Summary of formation energy, elastic constant C12 and mean nearest-neighbour distance for crystals that contain ruthenium

Calculated values of formation energy, elastic constant C12 and mean nearest-neighbour distance are given below for 10 crystals that contain ruthenium. All calculations used PBE and were run in the unnamed plane-wave code.

\begin{tabular}{lrrrr}
\hline
crystal & structure & formation energy (eV/atom) & C12 (GPa) & mean nearest-neighbour distance (Å) \\
\hline
Cs4PtRuF12 & P-3m1 & -2.2653 & 26 & 2.2372 \\
InRuSn4 & I4/mcm & -0.0194 & 36 & 2.9226 \\
BaRuO3 & cubic perovskite & -1.7413 & 95 & 2.1897 \\
GdPdRuSi2 & I-4m2 & -0.8988 & 108 & 2.5692 \\
RuPbO3 & cubic perovskite & -0.8969 & 120 & 2.1601 \\
TiNbAl2Ru4 & R-3m & -0.7049 & 151 & 2.6372 \\
Ni3Ru & R-3m & 0.1125 & 156 & 2.5172 \\
PtRu5 & P-6m2 & 0.0070 & 182 & 2.6417 \\
Fe2NiRu & P4/mmm & 0.1388 & 187 & 2.5084 \\
Ru2W & P-3m1 & 0.2058 & 254 & 2.6163 \\
\hline
\end{tabular}

Crystals whose formation energy is higher mostly show a higher elastic constant C12 as well. This does not hold for every pair. InRuSn4 has the higher formation energy (-0.0194 eV/atom against -0.8988 eV/atom for GdPdRuSi2), yet its elastic constant C12 is lower: 36 GPa against 108 GPa.